Table of net spin moments per atom, crystals that contain silicon

This table holds calculated net spin moments per atom for 8 crystals that contain silicon. The method was RPBE, and the program was GPAW. Geometry relaxation was done separately, using PBEsol. The mean atomic mass was not computed in these runs. It is set by the composition.

```
crystal              mean atomic mass (u)  net moment per atom (μB)
Mn2SiTeO7 (Cm)                      34.32                      0.73
Mn2CoNiSi2 (P-6m2)                  47.28                      0.76
MnCoSi (P6_3/mmc)                   47.32                      0.82
Co5Ni3SiGe3 (P3m1)                  59.73                      0.11
CeAg2Si2 (I4/mmm)                   82.41                      0.12
NbIr2MoSi2 (Pmc2_1)                104.91                      0.07
TaIr2MoSi2 (Pmc2_1)                119.58                      0.07
MnPt6Si (P4/mmm)                   156.69                      0.00
```

In most cases, where the net spin moment per atom is larger, the mean atomic mass is lower. Not all pairs follow the trend. MnCoSi has a larger net spin moment per atom than Mn2SiTeO7 (0.82 μB vs. 0.73 μB). Its mean atomic mass is higher, though: 47.32 u vs. 34.32 u. Some of these crystals exist only on paper. Whether all of them can be made is not shown by calculations like these.